### Band gaps for a set of crystals that contain fluorine

For this exercise I calculated the band gaps of 10 crystals that contain fluorine with HSE06@PBE, running GPAW, and collected the results in the table below. I took crystal structures that had already been relaxed with PBE. I did not calculate the mean atomic mass. It comes directly from the chemical formula.

| crystal | structure | mean atomic mass (u) | band gap (eV) |
|---|---|---|---|
| RbNaGeF6 | P3m1 | 33 | 7.97 |
| YF3 | Fm-3m | 36 | 8.25 |
| Sr3HfF10 | Pmmm | 45 | 7.66 |
| RbF | CsCl type | 52 | 8.00 |
| Ba3CdF8 | Pm-3m | 56 | 6.59 |
| SnClF | P4/nmm | 58 | 3.39 |
| LaOF | half-Heusler | 58 | 7.23 |
| Lu2Y2N3F3 | Pm | 63 | 3.11 |
| LuYSe2F2 | R-3m | 77 | 2.78 |
| CsTlPb2F6 | R3 | 87 | 4.52 |

As a rule, where the band gap is larger, the mean atomic mass is lower. Among the exceptions I count CsTlPb2F6 and Lu2Y2N3F3. Here the crystal with the larger band gap, CsTlPb2F6 (4.52 eV against 3.11 eV), has the higher mean atomic mass (87 u against 63 u). The largest band gap in the table belongs to YF3 (8.25 eV), the smallest to LuYSe2F2 (2.78 eV).